**Results for films that contain aluminium: band gap, electron affinity and ionisation energy**

In the table I have put together the band gap, electron affinity and ionisation energy of 7 films that contain aluminium. I calculated every value myself in PySCF 2.15.1 at the WC level. The crystal structures used here had already been relaxed with PBE.

| crystal | crystal structure | film | band gap (eV) | electron affinity (eV) | ionisation energy (eV) |
|---|---|---|---|---|---|
| Al2O3(0001) | R-3c | 6.6 Å | 5.0 | 1.93 | 6.931 |
| AlInP2(11-20) | R3m | 6.1 Å | 0.6 | 5.01 | 5.596 |
| AlInSbP(11-20) | P3m1 | 4.3 Å | 1.5 | 3.87 | 5.388 |
| Al2In2SbP3(11-20) | – | 8 Å, Sb at the surface | 1.3 | 3.83 | 5.122 |
| Al5B5As8P2(11-20) | – | 9 Å, P at the surface | 0.3 | 4.70 | 5.045 |
| AlBAs2(11-20) | – | 9 Å, As at the surface | 0.4 | 4.55 | 4.931 |
| Al5B5Sb2As8(11-20) | – | 9 Å, Sb at the surface | 0.4 | 4.38 | 4.761 |

As far as I can see, the band gap tends to be larger where the ionisation energy is higher, with some exceptions. I noticed at least one case that does not fit. With 5.045 eV, the ionisation energy of Al5B5As8P2(11-20) is higher than the 4.761 eV of Al5B5Sb2As8(11-20), but the band gap of Al5B5As8P2(11-20) is smaller, at 0.3 eV against 0.4 eV. For the 3 crystals that contain boron, I got a mean ionisation energy of 4.912 eV, compared with 5.759 eV for all other crystals in the table.